Scope: 10 point defects in crystals that contain bromine. Quantities: gap between filled and empty levels and distance to the site's neighbours. All were calculated with r2SCAN in the unnamed plane-wave code.

\begin{tabular}{lrrrr}
\hline
crystal & crystal structure & defect & gap between filled and empty levels (eV) & mean distance to neighbours (Å) \\
\hline
NbBr2O & – & In-doped, sheet, cell of 32 atoms & 0.68 & 2.0863 \\
CsAuBr3 & I4/mmm & Cl-doped, cell of 30 atoms & 0.70 & 2.3223 \\
NiBr2 & – & Te-doped, sheet, cell of 36 atoms & 0.00 & 2.6139 \\
CuAgBr2 & P-4m2 & Te-doped, cell of 32 atoms & 0.00 & 2.5542 \\
CdBr2 & – & Au-doped, sheet, cell of 36 atoms & 0.76 & 2.8033 \\
Pb2BrClF2 & P4mm & S-doped, cell of 24 atoms & 0.98 & 3.1035 \\
K2PdBr4 & P4/mmm & Cl-doped, cell of 28 atoms & 1.44 & 2.3365 \\
AgBr & wurtzite & Te-doped, cell of 48 atoms & 0.00 & 2.6740 \\
PbSbS2Br & C2/m & Cl-doped, cell of 30 atoms & 0.00 & 3.0143 \\
BiSb3Br4O4 & – & Pb-doped, sheet, cell of 24 atoms & 0.00 & 2.6073 \\
\hline
\end{tabular}

Knowing the distance to the site's neighbours of a crystal in this table does not help predict its gap between filled and empty levels. Compare Cl-doped CsAuBr3 and Cl-doped K2PdBr4. Distance to the site's neighbours: 2.3223 Å and 2.3365 Å, almost equal. Gap between filled and empty levels: 0.70 eV and 1.44 eV, clearly apart.